Calculated minimum direct gap and mean nearest-neighbour distance of crystals of space group P3m1

This table gives the minimum direct gap and mean nearest-neighbour distance for 8 crystals of space group P3m1. The values come from calculations with LDA, done in GPAW 26.7.0.

| crystal | minimum direct gap (eV) | mean nearest-neighbour distance (Å) |
|---|---|---|
| LuCuS2 | 1.88 | 2.335 |
| AlBP2 | 1.31 | 2.067 |
| Zn5HgSe6 | 0.28 | 2.419 |
| ScAlSe3 | 1.27 | 2.446 |
| Mg2HgSeS2 | 0.66 | 2.470 |
| W3MoSe6S2 | 0.75 | 2.467 |
| MgCdS2 | 1.86 | 2.442 |
| AlIn2Sb3 | 0.22 | 2.708 |

The minimum direct gap and the mean nearest-neighbour distance tend to move in opposite directions. Where the minimum direct gap is larger, the mean nearest-neighbour distance is mostly smaller. ScAlSe3 and Zn5HgSe6 go against this tendency. The minimum direct gap of ScAlSe3 is larger, 1.27 eV against 0.28 eV. Yet its mean nearest-neighbour distance is larger, 2.446 Å against 2.419 Å. At the top of the range in mean nearest-neighbour distance stands AlIn2Sb3, with 2.708 Å. At the bottom stands AlBP2, with 2.067 Å.